### Fermi velocity and density of states near the Fermi level across a set of crystals that contain aluminium

In the unnamed code, with HSE06, the Fermi velocity and density of states near the Fermi level were calculated for 6 crystals that contain aluminium, and the table reports the results.

```
crystal     structure  mean Fermi velocity (×10⁵ m/s)  DOS within 0.2 eV of the Fermi level (states/eV per atom)
AlSb             Cmcm                           8.354                                                      0.326
AlCuPt2        I4/mmm                          12.251                                                      0.185
Al2SbAs        P4/mmm                           7.583                                                      0.385
AlCuPd2        I4/mmm                          12.559                                                      0.189
AlCuRu2       Heusler                           4.468                                                      0.927
Al2Co    antifluorite                           7.437                                                      0.493
```

Taken over the whole table, a lower Fermi velocity is mostly found together with a higher density of states near the Fermi level. With a density of states near the Fermi level of 0.189 states/eV per atom, AlCuPd2 exceeds AlCuPt2 (0.185 states/eV per atom) in this respect, yet the Fermi velocity of AlCuPd2, 12.559 ×10⁵ m/s, is higher than that of AlCuPt2, 12.251 ×10⁵ m/s.